**Density and volume per atom, calculated for elemental crystals**

Calculated with BLYP in VASP 6.6.1, the density and volume per atom of 17 elemental crystals are listed here.

```
crystal        density (g/cm³)  volume per atom (Å³)
W (bcc)                   18.2                  16.8
Au (I4_1/amd)             15.3                  21.4
W (diamond)               11.7                  26.1
Rh (Pm-3m)                 9.9                  17.3
Tl (Pm-3n)                 9.5                  35.8
Cu (C2/m)                  8.3                  12.8
Mn (hcp)                   8.1                  11.2
Te (bcc)                   6.6                  32.1
Cd (C2/c)                  6.3                  29.6
Ti (bcc)                   4.5                  17.7
Sb (diamond)               4.4                  45.9
Ba (I4_1/amd)              3.5                  65.4
Si (I4_1/amd)              2.8                  16.6
Si (Ia-3)                  2.4                  19.6
Al (C2/c)                  2.4                  18.8
Be (diamond)               1.0                  15.4
Mg (diamond)               0.9                  45.4
```

The highest density is that of W (bcc), at 18.2 g/cm³, and the lowest is that of Mg, at 0.9 g/cm³. The table shows no clear tendency connecting density with volume per atom. For reference: density equals mean atomic mass divided by volume per atom, times 1.6605 to go from u/Å³ to g/cm³.

BLYP usually gives volumes slightly larger than measured, and so densities slightly too low.